Results for tellurium vacancies: outward shift of the neighbours, defect formation energy and maximum shift of a host atom

We calculate outward shift of the neighbours, defect formation energy and maximum shift of a host atom for 12 tellurium vacancies with SevenNet-0+D3(BJ), using SevenNet, and list them below.

\begin{tabular}{lrrrrr}
\hline
crystal & crystal structure & defect & mean outward shift of neighbours (Å) & defect formation energy (eV) & max. shift of a host atom (Å) \\
\hline
MgTe & wurtzite & Te vacancy, cell of 35 atoms & -0.769 & 1.6 & 0.796 \\
Cd4TeSe3 & P-43m & Te vacancy, cell of 31 atoms & -0.579 & 2.3 & 0.806 \\
Zn3CdHg3Te7 & R3m & Te vacancy (site 2 of 7), cell of 41 atoms & -0.574 & 1.3 & 1.224 \\
AlGa2Te3 & C2/m & Te vacancy (next to 3 Ga), cell of 35 atoms & -0.492 & 1.6 & 0.604 \\
InTe & P6\_3/mmc & Te vacancy, cell of 31 atoms & -0.487 & 1.6 & 0.509 \\
GaInTeSe & P3m1 & Te vacancy (next to 3 Ga), cell of 31 atoms & -0.350 & 1.8 & 0.358 \\
Bi3SbTe6 & R3m & Te vacancy (site 2 of 6), cell of 29 atoms & -0.081 & 1.3 & 0.136 \\
WMoTeSe3 & P3m1 & Te vacancy, cell of 23 atoms & -0.018 & 2.0 & 0.096 \\
BiSbTe2Se & R3m & Te vacancy (site 2 of 4), cell of 29 atoms & 0.080 & 1.3 & 0.189 \\
ReTeS & F-43m & Te vacancy, cell of 23 atoms & 0.108 & 1.8 & 0.126 \\
Bi2Te3 & R-3m & Te vacancy (3-fold site), cell of 34 atoms & 0.124 & 1.3 & 0.125 \\
InSbTe2Se & R3m & Te vacancy (next to 3 In), cell of 34 atoms & 0.207 & 0.7 & 0.209 \\
\hline
\end{tabular}

Of all entries, the Te vacancy in Zn3CdHg3Te7 has the largest maximum shift of a host atom, 1.224 Å, and the Te vacancy in WMoTeSe3 the smallest, 0.096 Å. As a rule, where the outward shift of the neighbours is larger, the maximum shift of a host atom is smaller. Exceptions exist, among them the Te vacancy in InSbTe2Se and the Te vacancy in WMoTeSe3. The outward shift of the neighbours of the Te vacancy in InSbTe2Se is larger (0.207 Å versus -0.018 Å), while its maximum shift of a host atom is larger (0.209 Å versus 0.096 Å). Crystals that contain bismuth (3 in the table) average 0.150 Å in maximum shift of a host atom, against 0.525 Å for the others. Each defect is neutral. Atoms removed or added are exchanged with the pure elements.